## The maximum zone-centre phonon frequency without LO shift, elastic constant C13, shear modulus and volume per atom of crystals of space group P4/mmm that contain oxygen

The table below lists the maximum zone-centre phonon frequency without LO shift, elastic constant C13, shear modulus and volume per atom of 9 crystals of space group P4/mmm that contain oxygen. All values were calculated with MACE-MPA-0 in MACE 0.3.16.

```
crystal       max. phonon at Γ, no LO shift (cm⁻¹)  C13 (GPa)  shear modulus (GPa)  volume per atom (Å³)
MoSO6                                        806.5      26.02                  124                11.858
KYSn2O6                                      740.5      91.48                   88                13.464
HfTaPb2O6                                    611.6     104.50                   65                14.037
Rb6IClO2                                     281.9      10.17                   11                34.389
Ba3TaSn2O9                                   579.8      55.30                   81                14.810
Sr2ZrTiO6                                    782.4      85.90                   94                13.493
Ba2TaIrO6                                    638.8     109.93                   72                14.064
Sr2VAsO6                                     434.0     103.40                   77                12.181
Ba2LaNbCu2O8                                 603.6      65.58                   59                14.099
```

The maximum zone-centre phonon frequency without LO shift runs from 281.9 cm⁻¹ for Rb6IClO2 up to 806.5 cm⁻¹ for MoSO6. Crystals with a higher shear modulus mostly have a higher maximum zone-centre phonon frequency without LO shift as well. The trend is not followed by Ba3TaSn2O9 and HfTaPb2O6. The shear modulus of Ba3TaSn2O9 is higher (81 GPa, against 65 GPa for HfTaPb2O6), while the maximum zone-centre phonon frequency without LO shift of Ba3TaSn2O9, at 579.8 cm⁻¹, is lower than the 611.6 cm⁻¹ of HfTaPb2O6.